Calculations with r2SCAN in GPAW 26.7.0 give the density of states near the Fermi level and work function shown here. The set holds 18 films with (111) faces. The geometry was not relaxed here. That step used PBEsol beforehand.

| crystal | crystal structure | film | DOS within 0.2 eV of the Fermi level (states/eV per atom) | work function (eV) |
|---|---|---|---|---|
| Mo(111) | bcc | 3.6 Å | 1.78 | 4.1 |
| Rh(111) | – | 11 Å, Rh at the surface | 1.47 | 5.1 |
| Rh2Ir3(111) | – | 11 Å, Rh at the surface | 1.28 | 5.1 |
| Ir3Ru2(111) | – | 11 Å, Ru at the surface | 1.08 | 5.1 |
| Pd2Ir3(111) | – | 11 Å, Pd at the surface | 0.93 | 5.0 |
| Cu2Ru3(111) | – | 11 Å, Cu at the surface | 0.87 | 4.7 |
| ZnGaPt6(111) | – | 9 Å, Ga at the surface | 0.78 | 5.1 |
| Co(111) | – | 8 Å, Co at the surface | 0.70 | 5.2 |
| Ni3Bi2As4(111) | – | 10 Å, Bi at the surface | 0.63 | 4.0 |
| SrBi3(111) | Cu3Au type | 14.4 Å | 0.57 | 3.6 |
| IrSi2(111) | – | 10 Å, Si at the surface | 0.55 | 5.2 |
| CoSi2(111) | fluorite | 18.4 Å | 0.45 | 5.2 |
| Ta2Co3Si4(111) | – | 9 Å, Ta at the surface | 0.43 | 3.6 |
| Li3As(111) | Cu3Au type | 9.1 Å | 0.35 | 3.8 |
| Cu3Sb2(111) | – | 10 Å, Sb at the surface | 0.33 | 3.5 |
| NiSi2(111) | fluorite | 15.6 Å | 0.30 | 4.7 |
| Au(111) | – | 12 Å, Au at the surface | 0.28 | 5.2 |
| Ag(111) | fcc | 14.0 Å | 0.27 | 4.4 |

Work function and density of states near the Fermi level do not follow each other in any clear way in this set. Compare the two ends. Mo(111) shows the highest density of states near the Fermi level, 1.78 states/eV per atom. Ag(111) shows the lowest density of states near the Fermi level, 0.27 states/eV per atom.